We calculated the maximum atomic spin moments of 8 crystals that contain titanium. The method was LDA+U, and the program was VASP 6.6.1. All calculations start from structures that PBEsol had already relaxed. Unlike the other columns, the mean atomic mass is not computed. It is fixed by the composition.

```
crystal      structure  mean atomic mass (u)  max. spin moment of an atom (μB)
TiTaO4            Cmmm                 48.80                               0.4
SrHfTi2O6          R32                 45.78                               0.8
Sr3ZrTiRuO9       P3m1                 43.13                               1.3
TiTaV2O8            Cm                 38.22                               1.7
Ti2VWO8             Pm                 38.21                               1.7
HfTiV2O8            Cm                 38.02                               1.0
ZrTiMn2O6           R3                 34.50                               4.6
Ti2NbMoO8         C2/m                 34.38                               1.9
```

Of all crystals listed, ZrTiMn2O6 has the largest maximum atomic spin moment (4.6 μB). TiTaO4 has the smallest maximum atomic spin moment (0.4 μB). The mean atomic mass generally decreases with increasing maximum atomic spin moment. This holds for most, though not necessarily all, of the crystals. Compare TiTaV2O8 with HfTiV2O8. The maximum atomic spin moment is 1.7 μB for TiTaV2O8 and 1.0 μB for HfTiV2O8. The mean atomic mass, however, is 38.22 u for TiTaV2O8 and 38.02 u for HfTiV2O8, so that of TiTaV2O8 is higher.